Here are 10 point defects in crystals that contain gallium. The columns show outward shift of the neighbours and gap between filled and empty levels. These are calculated values. The method is PBE+D3(BJ), and the program is GPAW.

```
crystal      crystal structure                                                                        defect  mean outward shift of neighbours (Å)  gap between filled and empty levels (eV)
Ga4TeSe3                  P3m1                                    Se vacancy (site 3 of 3), cell of 31 atoms                                  -0.2                                       0.2
GaAlP2                     R3m                                            P-on-Al antisite, cell of 28 atoms                                   0.0                                       0.3
Ga3In5Se5S3                 Cm                                    Se vacancy (site 4 of 5), cell of 31 atoms                                   0.2                                       0.7
Ga2In2TeSe3               P3m1                             Te-on-Se antisite (site 3 of 3), cell of 32 atoms                                   0.1                                       0.1
Ga4TeSe2S                 P3m1                                                  Te vacancy, cell of 31 atoms                                  -0.3                                       0.3
Ga2In2SeS3                P3m1  S-on-Se antisite, +1.5% biaxial strain in the (0001) plane, cell of 32 atoms                                   0.0                                       0.6
GaTlGe2Te2                 R3m                                   Te vacancy (next to 3 Tl), cell of 23 atoms                                  -0.2                                       0.0
GaIn5Se5S                 P3m1                                    Se vacancy (site 3 of 5), cell of 35 atoms                                  -0.4                                       0.5
Ga3InTe2S2                P3m1                              S-on-Te antisite (site 1 of 2), cell of 32 atoms                                  -0.1                                       0.1
Ga4Se3S                   P3m1                                            Ga-on-S antisite, cell of 32 atoms                                   0.0                                       0.0
```

The Se vacancy in Ga3In5Se5S3 has the largest outward shift of the neighbours in the table, at 0.2 Å. The Se vacancy in GaIn5Se5S has the smallest, at -0.4 Å. In this set, the gap between filled and empty levels does not follow the outward shift of the neighbours in any clear way.